The Young's modulus, bulk modulus, maximum zone-centre phonon frequency without LO shift and mean nearest-neighbour distance given here for 17 crystals that contain copper are calculated values (SevenNet-l3i5, SevenNet).

```
crystal,structure,Young's modulus (GPa),bulk modulus (GPa),"max. phonon at Γ, no LO shift (cm⁻¹)",mean nearest-neighbour distance (Å)
Cu5Ag7Sn3Sb,Pmm2,34.5,85.21,163,2.802
Sc3AlCu2O8,R-3m,116.6,127.59,590,1.988
Cu2AgGe,Pm,50.5,99.30,206,2.575
AlCuSb4O12,P2/m,135.9,132.89,625,2.020
VCuAsO6,Cc,63.0,53.48,892,1.743
CuIr,P4/mmm,87.6,217.50,193,2.674
CoCuPt2,I-4m2,131.0,220.37,192,2.643
Ta6CuAu,Pm-3,135.4,189.33,195,2.655
InCuO,C2/m,29.9,60.09,663,2.015
AlCoCu,half-Heusler,50.1,137.07,308,2.400
Al5Ni2Cu2Pt,P3m1,101.5,134.71,380,2.432
ZnCuO2,I4_1/amd,110.1,171.76,423,2.130
Cu9AuSn2,P3m1,44.4,87.31,267,2.598
Zn3Cu2O5,R3m,44.6,126.82,515,1.984
NiCuIrRu,P4mm,220.3,241.79,314,2.543
TaCuIr2,P4/mmm,212.5,279.40,173,2.708
Co4Cu3Ag,I4/mmm,153.9,179.23,302,2.548
```

- The largest mean nearest-neighbour distance in the table is found for Cu5Ag7Sn3Sb, with 2.802 Å. The smallest mean nearest-neighbour distance is that of VCuAsO6, with 1.743 Å.
- With some exceptions, the crystals with a larger mean nearest-neighbour distance are those with a lower maximum zone-centre phonon frequency without LO shift.
- One deviation concerns AlCuSb4O12 and Zn3Cu2O5: with 2.020 Å against 1.984 Å, AlCuSb4O12 has the larger mean nearest-neighbour distance, yet its maximum zone-centre phonon frequency without LO shift, 625 cm⁻¹, is higher than the 515 cm⁻¹ of Zn3Cu2O5.